Crystals that contain gallium and their calculated maximum zone-centre phonon frequency without LO shift and volume per atom

Listed here are 19 crystals that contain gallium together with their maximum zone-centre phonon frequency without LO shift and volume per atom, which were computed with PET-OMat-S+D3(BJ) using UPET.

| crystal | structure | max. phonon at Γ, no LO shift (cm⁻¹) | volume per atom (Å³) |
|---|---|---|---|
| GaIn3Se3S | Pm | 282.1 | 27.30 |
| AlGa3In4N8 | Pm | 735.9 | 13.41 |
| Ga2CdSiAs4 | I-42m | 386.1 | 23.43 |
| LaSc5GaN7 | Cm | 629.4 | 12.10 |
| GaP | wurtzite | 363.4 | 20.20 |
| GaInSeS | Cm | 301.3 | 23.83 |
| GaInSe2 | Pm | 279.1 | 27.05 |
| AlGa2SbAs2 | P3m1 | 365.7 | 24.99 |
| GaAuBr4 | C2/m | 318.6 | 28.76 |
| GaSe | P6_3/mmc | 299.7 | 24.58 |
| AlGa2In3N6 | P3m1 | 737.9 | 13.40 |
| GaSe | C2/m | 292.4 | 24.41 |
| GaIn3Te2Se2 | Cm | 237.3 | 31.34 |
| Ga2TeSe | P3m1 | 285.6 | 27.10 |
| GaIn4Sb3As2 | Cm | 233.1 | 31.07 |
| Al2Ga2InSb5 | R3m | 324.6 | 30.15 |
| Ga2TeSe | P-6m2 | 286.8 | 27.19 |
| YAlGa2N4 | Pm | 717.0 | 12.71 |
| Ga5AsP4 | I-4 | 386.2 | 20.68 |

In general, a larger volume per atom goes along with a lower maximum zone-centre phonon frequency without LO shift in this set. This is not without exceptions. Al2Ga2InSb5, whose volume per atom of 30.15 Å³ is larger than that of GaInSe2 (27.05 Å³), has a maximum zone-centre phonon frequency without LO shift of 324.6 cm⁻¹, which is higher than the 279.1 cm⁻¹ of GaInSe2. Averaged over the 4 entries that contain nitrogen, the maximum zone-centre phonon frequency without LO shift is 705.0 cm⁻¹, compared with 309.5 cm⁻¹ for the rest.